The table lists the volume per atom, maximum atomic spin moment and density of 13 crystals that contain manganese, calculated with PBEsol in VASP.

```
crystal             volume per atom (Å³)  max. spin moment of an atom (μB)  density (g/cm³)
MnCO3 (R-3c)                        10.0                             4.450            3.816
Mn2PdSe2S (P3m1)                    17.1                             3.872            6.585
MnInNiAu (P4/nmm)                   15.5                             3.631           11.412
MnAgP (P-62m)                       15.0                             3.441            7.157
MnCoNiGe (F-43m)                    11.5                             3.181            8.844
CsKMnF6 (F-43m)                     17.6                             2.697            3.569
TiMnO4 (Cmmm)                        9.8                             2.683            4.732
MnAl3N (P4/mmm)                     12.7                             2.674            3.928
Ca2TiMnO6 (P4/mmm)                  10.8                             2.562            4.296
MnFeCo9Pt (P3m1)                    11.0                             2.560           10.526
Mn2Fe2CoNi3 (P4mm)                  10.4                             2.394            9.072
MnCrSbP (P3m1)                      15.6                             2.354            6.898
Sr3Mn2O8 (R-3m)                     13.5                             1.580            4.738
```

MnCO3 has the largest maximum atomic spin moment in the table, at 4.450 μB, and Sr3Mn2O8 the smallest, at 1.580 μB. The maximum atomic spin moment does not follow the density in any clear way here.

Some of the crystals here exist only on paper, and calculations like these do not tell which of them can be made.